# Table of formation energy and density of states near the Fermi level: crystals that contain iron

The formation energy and density of states near the Fermi level below were calculated for 12 crystals that contain iron with PBEsol, using GPAW 26.7.0. Unlike the other columns, mean atomic mass is taken from the formula rather than calculated.

```json
[
  {"crystal": "FeNi2Ir3", "structure": "P3m1", "mean atomic mass (u)": 125.0, "formation energy (eV/atom)": 0.06, "DOS within 0.2 eV of the Fermi level (states/eV per atom)": 1.5},
  {"crystal": "MnFe2Ni3", "structure": "Pmmm", "mean atomic mass (u)": 57.1, "formation energy (eV/atom)": -0.01, "DOS within 0.2 eV of the Fermi level (states/eV per atom)": 1.1},
  {"crystal": "MnFeCo2Ni4", "structure": "C2/m", "mean atomic mass (u)": 57.9, "formation energy (eV/atom)": -0.03, "DOS within 0.2 eV of the Fermi level (states/eV per atom)": 1.1},
  {"crystal": "VFeAs2", "structure": "P-3m1", "mean atomic mass (u)": 64.2, "formation energy (eV/atom)": -0.33, "DOS within 0.2 eV of the Fermi level (states/eV per atom)": 0.9},
  {"crystal": "FeP", "structure": "NiAs type", "mean atomic mass (u)": 43.4, "formation energy (eV/atom)": -0.53, "DOS within 0.2 eV of the Fermi level (states/eV per atom)": 0.9},
  {"crystal": "Fe6GeSnC2", "structure": "P4/mmm", "mean atomic mass (u)": 55.0, "formation energy (eV/atom)": -0.05, "DOS within 0.2 eV of the Fermi level (states/eV per atom)": 0.9},
  {"crystal": "Fe6PtGe", "structure": "P4/mmm", "mean atomic mass (u)": 75.3, "formation energy (eV/atom)": -0.08, "DOS within 0.2 eV of the Fermi level (states/eV per atom)": 0.8},
  {"crystal": "VFeB", "structure": "P-62m", "mean atomic mass (u)": 39.2, "formation energy (eV/atom)": -0.62, "DOS within 0.2 eV of the Fermi level (states/eV per atom)": 0.8},
  {"crystal": "FePt", "structure": "R-3m", "mean atomic mass (u)": 125.5, "formation energy (eV/atom)": -0.09, "DOS within 0.2 eV of the Fermi level (states/eV per atom)": 0.8},
  {"crystal": "Fe3Ni4Pt", "structure": "P4/mmm", "mean atomic mass (u)": 74.7, "formation energy (eV/atom)": -0.09, "DOS within 0.2 eV of the Fermi level (states/eV per atom)": 0.7},
  {"crystal": "V3FeSi4", "structure": "R3", "mean atomic mass (u)": 40.1, "formation energy (eV/atom)": -0.51, "DOS within 0.2 eV of the Fermi level (states/eV per atom)": 0.7},
  {"crystal": "Ba2VFeO6", "structure": "Pmm2", "mean atomic mass (u)": 47.7, "formation energy (eV/atom)": -2.40, "DOS within 0.2 eV of the Fermi level (states/eV per atom)": 0.3}
]
```

The formation energy is highest for FeNi2Ir3, at 0.06 eV/atom, and lowest for Ba2VFeO6, at -2.40 eV/atom. A higher formation energy tends to go with a higher density of states near the Fermi level. Fe3Ni4Pt and FeP break the pattern. The formation energy of Fe3Ni4Pt is higher (-0.09 eV/atom against -0.53 eV/atom), but its density of states near the Fermi level is lower (0.7 states/eV per atom against 0.9 states/eV per atom). Averaged over the 4 crystals that contain vanadium, the formation energy is -0.96 eV/atom. Over the remaining crystals it is -0.10 eV/atom.